Calculated elastic constant C33 and Debye temperature for crystals that contain lithium

What this table holds is the elastic constant C33 and Debye temperature of 10 crystals that contain lithium. None of it is measured: every value comes from LDA calculations run in GPAW 26.7.0.

```
crystal    structure  C33 (GPa)  elastic Debye temperature (K)
LiZrSiP       P4/nmm      155.0                            609
Li2Zn         P6/mmm      114.8                            361
Li3As       P6_3/mmc      101.8                            474
SrLiAs         P-6m2       97.3                            319
LiYS2           R-3m       84.0                            392
LiAuSn2        P-3m1       69.4                            176
LiAlTe2         R-3m       62.8                            282
Li2ZnSnS4      I-42m       62.1                            296
NaLiSe        P4/nmm       61.9                            328
LiGaSe2        I-42d       58.9                            238
```

If you run down the column, LiZrSiP has the highest elastic constant C33 at 155.0 GPa, and LiGaSe2 has the lowest at 58.9 GPa. Looking across the table, a higher elastic constant C33 tends to come with a higher Debye temperature. An exception is LiAuSn2: its elastic constant C33 is higher than that of NaLiSe (69.4 GPa against 61.9 GPa), yet its Debye temperature is lower (176 K against 328 K).